For 7 films that contain oxygen, the minimum direct gap, ionisation energy and electron affinity were calculated with LDA, using SIESTA, and the results are collected in the following table. The geometries were not optimised in this step, having previously been relaxed with PBE.

```
crystal         crystal structure    film  minimum direct gap (eV)  ionisation energy (eV)  electron affinity (eV)
CdSiO3(100)                  C2/m  20.2 Å                    1.922                    7.40                     5.5
Ag2SO4(001)                  Fddd  15.3 Å                    1.148                    6.31                     5.2
Li2TaNbO6(010)               Amm2  10.0 Å                    2.790                    7.75                     5.0
HfGeO4(001)                I4_1/a  10.6 Å                    3.644                    7.75                     4.3
Si2N2O(010)                Cmc2_1  11.1 Å                    3.025                    6.86                     3.9
YClO(100)                  P4/nmm   3.9 Å                    5.115                    7.37                     2.3
KCaCO3F(11-20)              P-6m2  12.9 Å                    4.034                    5.83                     1.8
```

Crystals with a larger minimum direct gap tend, on the whole, to have a smaller electron affinity. One departure concerns CdSiO3(100) and Ag2SO4(001). With a minimum direct gap of 1.922 eV, CdSiO3(100) exceeds Ag2SO4(001) (1.148 eV), while its electron affinity, at 5.5 eV, is larger than that of Ag2SO4(001), at 5.2 eV. The electron affinity ranges from 1.8 eV for KCaCO3F(11-20) to 5.5 eV for CdSiO3(100).